Volume per atom, formation energy and density of crystals of space group P2/m

For 20 crystals of space group P2/m, the volume per atom, formation energy and density were calculated with PBEsol. The program used was VASP. The table below shows the results.

| crystal | volume per atom (Å³) | formation energy (eV/atom) | density (g/cm³) |
|---|---|---|---|
| LiGa2Ag | 15.7 | −0.195 | 6.7 |
| Cr3CoAs4 | 14.8 | −0.159 | 7.2 |
| HfNbW2O8 | 11.6 | −2.442 | 9.1 |
| SrNb2C2 | 17.0 | 0.104 | 5.8 |
| Al8CoNi4Rh | 13.1 | −0.687 | 5.5 |
| Hf4Ta3NbRe4 | 18.1 | −0.325 | 16.1 |
| TiRu3O8 | 10.4 | −1.612 | 6.4 |
| ZnAu7 | 16.7 | −0.056 | 18.0 |
| Cu3AuSn4 | 19.4 | −0.105 | 9.2 |
| TiNb3 | 17.2 | 0.009 | 7.9 |
| In3SbAs2 | 24.3 | −0.018 | 7.0 |
| IrMo3O8 | 11.1 | −1.634 | 7.6 |
| LiPdPt3 | 14.3 | −0.301 | 16.2 |
| Co2NiRuSi8 | 13.2 | −0.498 | 5.3 |
| HfTiV2N4 | 9.4 | −1.555 | 8.5 |
| CaZn2AsP | 21.2 | −0.370 | 4.3 |
| Al6CoCu4Ru | 13.5 | −0.216 | 5.9 |
| TiNb3O8 | 11.3 | −2.778 | 5.6 |
| Zn3Al5 | 15.6 | 0.035 | 4.4 |
| Ti3Al2Cu | 15.1 | −0.297 | 4.8 |

Of all crystals in the table, In3SbAs2 has the largest volume per atom and HfTiV2N4 the smallest. As a rule of thumb for this table, the higher the formation energy, the larger the volume per atom. Not every pair of crystals follows it.

Compare Zn3Al5 and CaZn2AsP. Zn3Al5 has the higher formation energy, 0.035 eV/atom against −0.370 eV/atom. Its volume per atom, however, is smaller: 15.6 Å³ against 21.2 Å³. A further exception is Cr3CoAs4 compared with Hf4Ta3NbRe4. The formation energy of Cr3CoAs4 is higher (−0.159 eV/atom versus −0.325 eV/atom), while its volume per atom is smaller (14.8 Å³ versus 18.1 Å³). The 3 crystals that contain arsenic have a mean volume per atom of 20.1 Å³. The mean for the other crystals is 14.3 Å³.